The following 11 crystals of space group Cmcm were calculated with r2SCAN-L in VASP, and the table gives their density and mean nearest-neighbour distance. The column of mean atomic mass is included for reference and is determined by composition alone.

| crystal | mean atomic mass (u) | density (g/cm³) | mean nearest-neighbour distance (Å) |
|---|---|---|---|
| MgGeO3 | 29 | 5.254 | 1.94 |
| MgSnO3 | 38 | 5.838 | 2.07 |
| VSi2 | 36 | 4.534 | 2.44 |
| TiSi2 | 35 | 4.035 | 2.49 |
| TaSi2 | 79 | 8.716 | 2.51 |
| NbSi2 | 50 | 5.461 | 2.51 |
| MoSi2 | 51 | 6.147 | 2.59 |
| CaCu2Sn2 | 81 | 6.195 | 2.75 |
| InAg2 | 110 | 9.429 | 2.96 |
| PbSe | 143 | 7.892 | 3.11 |
| PbTe | 167 | 7.807 | 3.29 |

The mean nearest-neighbour distance ranges from 1.94 Å for MgGeO3 to 3.29 Å for PbTe. A higher mean atomic mass mostly goes with a larger mean nearest-neighbour distance in this set. The tendency does not hold for MgSnO3 compared with TiSi2. With a higher mean atomic mass (38 u, against 35 u for TiSi2), MgSnO3 has a smaller mean nearest-neighbour distance, 2.07 Å against 2.49 Å.